### Volume per atom and maximum atomic spin moment of crystals that contain iridium

The table lists volume per atom and maximum atomic spin moment for 11 crystals that contain iridium, all computed with PBE in VASP 6.6.1.

```
crystal,structure,volume per atom (Å³),max. spin moment of an atom (μB)
V2IrC2,Cmcm,10.19,0.0
Sc3Fe4IrC2,P4/mbm,12.40,0.4
ScVIr6B,F-43m,14.08,0.6
Ni3Ir9C5,P-62m,11.59,0.7
Ga2Co12IrSn,P4/mmm,11.95,1.5
Mn4IrSi7,I-4m2,12.49,1.6
Co2Ir,CdI2 type,12.44,1.7
V4Ir7Ge6,Im-3m,15.33,1.8
Co2AgIr,P4/mmm,13.64,1.9
Sc2CoIr5B2,P4/mbm,13.39,2.0
Mn4Ir7P6,I4/mmm,14.35,3.9
```

Mn4Ir7P6 has the largest maximum atomic spin moment (3.9 μB), V2IrC2 the smallest (0.0 μB). A larger maximum atomic spin moment usually goes with a larger volume per atom. Co2Ir and ScVIr6B go against this: Co2Ir has the larger maximum atomic spin moment (1.7 μB vs 0.6 μB), yet its volume per atom is smaller (12.44 Å³ vs 14.08 Å³).